### Crystals that contain scandium: density and volume per atom

14 crystals that contain scandium listed. Their density and volume per atom were calculated with SevenNet-l3i5, run in SevenNet. The mean atomic mass column comes from the formula, not from the calculations.

| crystal | density (g/cm³) | volume per atom (Å³) | mean atomic mass (u) |
|---|---|---|---|
| YScAl2N4 (Pmm2) | 4.63 | 10.93 | 30.5 |
| YScAl2N4 (Cmmm) | 4.54 | 11.16 | 30.5 |
| CaSc2ZrO6 (R32) | 4.19 | 12.58 | 31.7 |
| YSc3AlN5 (Cm) | 4.54 | 11.72 | 32.1 |
| Sc3GaN4 (Pmm2) | 4.16 | 13.01 | 32.6 |
| LiSc2AuO4 (C2/m) | 5.45 | 13.63 | 44.7 |
| Sc2AlIn3N6 (Fmmm) | 6.33 | 11.92 | 45.4 |
| Sr2ScTaO6 (Pmm2) | 6.02 | 13.71 | 49.7 |
| Ba2ScTaO6 (Fm-3m) | 6.88 | 14.39 | 59.7 |
| Li2ScTa (Pmm2) | 5.24 | 18.98 | 59.9 |
| Sc2Ni2Sn (P4/mbm) | 6.33 | 17.12 | 65.2 |
| ScCd3 (P6_3/mmc) | 7.28 | 21.81 | 95.5 |
| Sc2TaNbRu4 (P4/mmm) | 9.84 | 16.20 | 96.0 |
| ScTaIn2As2 (F222) | 8.53 | 19.65 | 100.9 |

Where the mean atomic mass is higher, the volume per atom is mostly larger as well. Not all pairs follow. For Sc2AlIn3N6, mean atomic mass is 45.4 u and volume per atom is 11.92 Å³. For Sc3GaN4, mean atomic mass is 32.6 u and volume per atom is 13.01 Å³. So the higher mean atomic mass comes with the smaller volume per atom here. Similar mean atomic mass, different volume per atom: ScCd3 (95.5 u, 21.81 Å³) and Sc2TaNbRu4 (96.0 u, 16.20 Å³). The 5 crystals that contain nitrogen average 11.75 Å³ in volume per atom. The others average 16.45 Å³. ScCd3 has the largest volume per atom in the table, 21.81 Å³. YScAl2N4 (Pmm2) has the smallest, 10.93 Å³.

Whether each of these crystals can be made is open. These calculations don't answer it, and some crystals exist only on paper.